# Defect formation energy and gap between filled and empty levels of point defects in crystals that contain carbon

The defect formation energy and gap between filled and empty levels reported here for 6 point defects in crystals that contain carbon are calculated values. I obtained them with PBE, as implemented in GPAW, and list them in the table.

| crystal | crystal structure | defect | defect formation energy (eV) | gap between filled and empty levels (eV) |
|---|---|---|---|---|
| Si7Ge2C3 | Cm | Ge-on-C antisite (site 1 of 3), cell of 36 atoms | -0.9 | 0.00 |
| K2PdC2 | P-3m1 | K interstitial, cell of 31 atoms | 0.9 | 0.00 |
| Si7SnC8 | Pm | H interstitial, cell of 33 atoms | 2.7 | 0.00 |
| SiC7 | P-42m | C vacancy (site 2 of 3), −1% biaxial strain in the (001) plane, cell of 31 atoms | 3.1 | 0.74 |
| SiC | P6_3mc | Si-on-C antisite (site 2 of 2), cell of 32 atoms | 5.2 | 0.54 |
| Si4SnC5 | R3m | Sn interstitial, cell of 31 atoms | 9.2 | 0.64 |

Of the crystals in the table, the Sn interstitial in Si4SnC5 has the highest defect formation energy, 9.2 eV, and the Ge-on-C antisite in Si7Ge2C3 has the lowest, -0.9 eV. I observe a general tendency for the gap between filled and empty levels to be larger in crystals whose defect formation energy is higher, with some exceptions. An exception is the Si-on-C antisite in SiC: its defect formation energy of 5.2 eV is higher than that of the C vacancy in SiC7 (3.1 eV), but its gap between filled and empty levels is smaller, 0.54 eV compared with 0.74 eV. I considered neutral defects only, with energies given relative to the pure elements as the reservoirs for added or removed atoms.